Point defects in crystals that contain iodine: maximum gap near the Fermi level and change in volume per atom

The table below contains 14 point defects in crystals that contain iodine. For each of them it gives the maximum gap near the Fermi level and change in volume per atom, which were calculated with PBEsol using VASP.

| crystal | crystal structure | defect | max. gap near the Fermi level (eV) | change in volume (%) |
|---|---|---|---|---|
| KI | rock salt | Rb-doped, cell of 32 atoms | 3.852 | 0.784 |
| Rb2SI3Br3 | R3m | 25% Sr | 0.474 | 0.695 |
| AgI | wurtzite | 25% Zn | 0.339 | 0.511 |
| K3Mo2IO7 | P6_3/mmc | W-doped, cell of 26 atoms | 2.857 | 0.447 |
| Cs2IBr | P4/mmm | Se-doped, cell of 32 atoms | 3.098 | 0.142 |
| LiCu3I4 | P-43m | Te-doped, cell of 32 atoms | 1.566 | -0.286 |
| NaI | rock salt | 12.5% Te | 2.795 | -0.330 |
| Cu3AgI4 | P-43m | 6.25% Te | 1.032 | -0.428 |
| Cs2ZrI6 | Fm-3m | 12.5% Ba | 1.595 | -0.452 |
| Ca3PI3 | I4_132 | Se-doped, cell of 28 atoms | 1.773 | -1.081 |
| SrCaAsI | Pmm2 | 25% Ag, +1% biaxial strain in the (001) plane | 0.758 | -1.178 |
| CdHgPI | Pmm2 | 25% Al | 0.818 | -1.357 |
| CuI | zinc blende | Se-doped, cell of 32 atoms | 1.189 | -1.825 |
| LiIO3 | P6_3 | Si-doped, cell of 30 atoms | 2.994 | -2.734 |

In this table, the maximum gap near the Fermi level and the change in volume per atom show no clear relation to each other. The largest maximum gap near the Fermi level in the table belongs to Rb-doped KI, at 3.852 eV. The smallest belongs to AgI with 25% Zn, at 0.339 eV.